Calculated values of minimum direct gap and lattice parameter c: crystals of space group I-42d

This entry collects minimum direct gap and lattice parameter c for 10 crystals of space group I-42d. The values come from LAK calculations carried out in VASP 6.6.1.

| crystal | minimum direct gap (eV) | c (Å) |
|---|---|---|
| MgSiN2 | 4.731 | 8.0812 |
| SiPbP2 | 0.764 | 8.5417 |
| MgGeN2 | 3.369 | 8.7378 |
| GeSe2 | 2.313 | 9.7937 |
| CdSiP2 | 1.992 | 10.5256 |
| MgGeP2 | 2.226 | 10.8112 |
| CdGeP2 | 1.410 | 10.9719 |
| CdSiAs2 | 1.161 | 11.0828 |
| InAgSe2 | 0.692 | 12.0398 |
| AlAuTe2 | 0.630 | 12.3874 |

The minimum direct gap and the lattice parameter c tend to move in opposite directions across the table. MgGeP2 and SiPbP2 run against this trend. The lattice parameter c of MgGeP2 is larger (10.8112 Å versus 8.5417 Å), while its minimum direct gap is larger (2.226 eV versus 0.764 eV). Crystals that contain magnesium, of which there are 3, have a mean minimum direct gap of 3.442 eV. The rest average 1.280 eV. The minimum direct gap ranges from 0.630 eV for AlAuTe2 to 4.731 eV for MgSiN2.